Calculated band gap and volume per atom of crystals that contain lead

PBE+U calculations in Quantum ESPRESSO give the band gap and volume per atom shown below for 13 crystals that contain lead.

```
crystal             band gap (eV)  volume per atom (Å³)
SrTiSnPbO6 (F-43m)          2.777                 13.21
Sr2TiPbO6 (Fm-3m)           1.598                 13.88
Ca2TiPbO6 (Fm-3m)           1.872                 13.43
HfPbO3 (P4mm)               2.275                 14.64
Ba2TiPbO6 (Fm-3m)           1.190                 14.63
BaTi2PbO6 (I4mm)            2.459                 13.94
SrTi2PbO6 (I4mm)            2.347                 12.68
SrTi2PbO6 (Fm-3m)           2.277                 12.38
ZrTiPb2O6 (Pmm2)            2.456                 14.37
Ti2GePbO6 (I4mm)            2.147                 14.00
HfTiPb2O6 (Pmm2)            2.472                 14.02
HfTiPb2O6 (Imm2)            2.712                 13.69
ZrTiPb2O6 (I4/m)            2.374                 13.47
```

Across these crystals, the band gap says little about the volume per atom. The band gap drops steadily down the group (Ca2TiPbO6 1.872 eV, Sr2TiPbO6 1.598 eV, Ba2TiPbO6 1.190 eV).